The following 18 point defects in crystals that contain aluminium were calculated with PBEsol in Quantum ESPRESSO 7.5. The table gives their outward shift of the neighbours and maximum shift of a host atom.

| crystal | crystal structure | defect | mean outward shift of neighbours (Å) | max. shift of a host atom (Å) |
|---|---|---|---|---|
| Al2GaAsP2 | P3m1 | P-on-As antisite, cell of 24 atoms | -0.057 | 0.07 |
| AlGaInN3 | Imm2 | N vacancy (next to 2 Ga and 2 In), cell of 29 atoms | -0.047 | 0.22 |
| YSc2AlN4 | C2/m | Y-on-Al antisite, cell of 32 atoms | 0.125 | 0.15 |
| Al2Cu | antifluorite | Al-on-Cu antisite, cell of 24 atoms | 0.126 | 0.13 |
| AlGaPN | Pmm2 | Ga-on-P antisite, cell of 32 atoms | 0.139 | 0.34 |
| Zn3Al2Ge3N8 | Cmm2 | Ge vacancy (site 2 of 2), cell of 31 atoms | 0.548 | 0.99 |
| VAlFeCo | F-43m | Co-on-Fe antisite, cell of 32 atoms | 0.007 | 0.02 |
| Al3In3Sb4P2 | P3m1 | P vacancy (site 2 of 2), cell of 35 atoms | -0.329 | 0.69 |
| ZrAl2 | P6_3/mmc | Zr vacancy, cell of 35 atoms | 0.009 | 0.11 |
| Al2GaP3 | P3m1 | P-on-Ga antisite, cell of 24 atoms | 0.011 | 0.03 |
| ScAl2In3N6 | P3m1 | N vacancy (site 2 of 6), cell of 35 atoms | -0.059 | 0.21 |
| Al2CuRh | Pmm2 | Rh vacancy (site 3 of 3), cell of 23 atoms | -0.101 | 0.12 |
| Al2InP3 | P3m1 | Al-on-P antisite (next to 1 Al and 3 In), cell of 24 atoms | 0.103 | 0.31 |
| AlGaIn2S6 | R3 | In vacancy (site 2 of 2), cell of 29 atoms | -0.096 | 0.28 |
| Zr4Al2CN | P-3m1 | C-on-N antisite, cell of 32 atoms | 0.012 | 0.02 |
| YSc4Al2N7 | Cm | Y-on-Sc antisite (site 2 of 4), cell of 42 atoms | 0.070 | 0.08 |
| Sc5AlInN7 | Cm | Sc vacancy (site 4 of 5), cell of 27 atoms | 0.126 | 0.18 |
| AlRu | R-3m | Ru vacancy, −1.5% biaxial strain in the (111) plane, cell of 31 atoms | -0.006 | 0.02 |

In this set, the maximum shift of a host atom does not follow the outward shift of the neighbours in any clear way.